Calculated values only: mean nearest-neighbour distance, surface energy, electron affinity and ionisation energy of 14 films with (0001) faces, obtained with VASP 6.6.1 at the PBE level.

```
crystal        crystal structure    film  mean nearest-neighbour distance (Å)  surface energy (J/m²)  electron affinity (eV)  ionisation energy (eV)
SiO2(0001)                P3_121   7.3 Å                                1.592                    2.2                     4.9                   8.431
Si3N4(0001)               P6_3/m   5.9 Å                                1.669                    2.6                     3.9                   6.145
GeO2(0001)                P3_221   7.7 Å                                1.771                    0.8                     5.6                   8.208
AlN(0001)               P6_3/mmc   6.3 Å                                1.914                    0.8                     2.2                   5.422
SnO2(0001)                P3_221   6.4 Å                                2.004                    0.8                     6.6                   7.965
Y2O3(0001)                  R-3c   7.6 Å                                2.164                    1.3                     1.4                   3.971
HfC(0001)               P6_3/mmc  11.6 Å                                2.223                    1.6                     3.6                   3.924
SrCd2P2(0001)              P-3m1   7.3 Å                                2.711                    0.4                     3.5                   4.199
In2Se3(0001)                R-3c  12.6 Å                                2.736                    0.1                     5.9                   6.156
GdCl3(0001)               P6_3/m   4.1 Å                                2.738                    0.0                     5.6                   8.113
Na3P(0001)              P6_3/mmc   8.8 Å                                2.908                    0.3                     2.2                   2.659
Na3Sb(0001)             P6_3/mmc   4.8 Å                                3.067                    0.3                     2.2                   2.772
Te(0001)                  P3_121   6.0 Å                                3.100                    0.2                     5.2                   5.644
Rb3Bi(0001)             P6_3/mmc   5.8 Å                                3.872                    0.1                     2.0                   2.167
```

Between Y2O3(0001) (1.4 eV) and SnO2(0001) (6.6 eV) lies the whole spread of electron affinity in this table. Broadly, where the electron affinity is larger, the ionisation energy is higher too. Compare In2Se3(0001) with SiO2(0001). The electron affinity of In2Se3(0001) is 5.9 eV, that of SiO2(0001) 4.9 eV, and yet the ionisation energy of In2Se3(0001) (6.156 eV) is lower than that of SiO2(0001) (8.431 eV).